Computed values of volume per atom, minimum optical phonon frequency and Young's modulus for crystals that contain germanium

The following table holds calculated volume per atom, minimum optical phonon frequency and Young's modulus for 8 crystals that contain germanium. The calculations used SevenNet-l3i5 and were run in SevenNet.

```json
[
  {"crystal": "Sc2SiGeO7 (Cm)", "volume per atom (Å³)": 12.325, "min. optical phonon at Γ (cm⁻¹)": 89.4, "Young's modulus (GPa)": 157.5},
  {"crystal": "Ge3Sn3As8 (R3)", "volume per atom (Å³)": 26.600, "min. optical phonon at Γ (cm⁻¹)": 21.7, "Young's modulus (GPa)": 17.4},
  {"crystal": "MnCoRu2Ge2 (P3m1)", "volume per atom (Å³)": 13.221, "min. optical phonon at Γ (cm⁻¹)": 71.0, "Young's modulus (GPa)": 101.5},
  {"crystal": "Ta4AlGeC2 (P-6m2)", "volume per atom (Å³)": 14.498, "min. optical phonon at Γ (cm⁻¹)": 49.7, "Young's modulus (GPa)": 196.2},
  {"crystal": "Ni5Pt3Si5Ge3 (Pm)", "volume per atom (Å³)": 13.896, "min. optical phonon at Γ (cm⁻¹)": 47.2, "Young's modulus (GPa)": 119.1},
  {"crystal": "FeRhGe (P-62m)", "volume per atom (Å³)": 14.454, "min. optical phonon at Γ (cm⁻¹)": 88.2, "Young's modulus (GPa)": 115.8},
  {"crystal": "WSiGe (I4mm)", "volume per atom (Å³)": 14.497, "min. optical phonon at Γ (cm⁻¹)": 157.1, "Young's modulus (GPa)": 246.7},
  {"crystal": "Si4GeSnN8 (P1)", "volume per atom (Å³)": 11.021, "min. optical phonon at Γ (cm⁻¹)": 127.6, "Young's modulus (GPa)": 266.4}
]
```

A higher minimum optical phonon frequency is, for the most part, accompanied by a higher Young's modulus. MnCoRu2Ge2 and Ni5Pt3Si5Ge3 go against this tendency: MnCoRu2Ge2 has the higher minimum optical phonon frequency of the two (71.0 cm⁻¹ against 47.2 cm⁻¹), yet its Young's modulus, 101.5 GPa, is lower than that of Ni5Pt3Si5Ge3, 119.1 GPa.